The values of basal-plane product of resistivity and mean free path and Drude plasma energy shown here for 7 crystals that contain iridium were obtained from calculations with PBE, run in Quantum ESPRESSO. The mean atomic mass in the table comes from the formula of each crystal rather than from the calculations.

| crystal | structure | mean atomic mass (u) | basal-plane product of resistivity and mean free path (×10⁻¹⁶ Ω m²) | Drude plasma energy (eV) |
|---|---|---|---|---|
| CoIr | P4/mmm | 125.58 | 4.33 | 7.581 |
| IrRu | P-3m1 | 146.64 | 5.00 | 7.762 |
| RhIr | P4/mmm | 147.56 | 3.63 | 9.559 |
| PdIr | P4/mmm | 149.32 | 5.06 | 7.433 |
| NiIrRu2 | P3m1 | 113.26 | 5.82 | 6.559 |
| IrRu | P4/mmm | 146.64 | 3.91 | 9.742 |
| NbIr | P4/mmm | 142.56 | 5.73 | 7.708 |

In basal-plane product of resistivity and mean free path, the table spans from RhIr, at 3.63 ×10⁻¹⁶ Ω m², up to NiIrRu2, at 5.82 ×10⁻¹⁶ Ω m². There is a general tendency for a larger basal-plane product of resistivity and mean free path to go with a lower Drude plasma energy. The comparison of IrRu (P-3m1) with CoIr runs against the tendency: the basal-plane product of resistivity and mean free path of IrRu (P-3m1) is larger (5.00 ×10⁻¹⁶ Ω m² against 4.33 ×10⁻¹⁶ Ω m²), whereas its Drude plasma energy is higher (7.762 eV against 7.581 eV).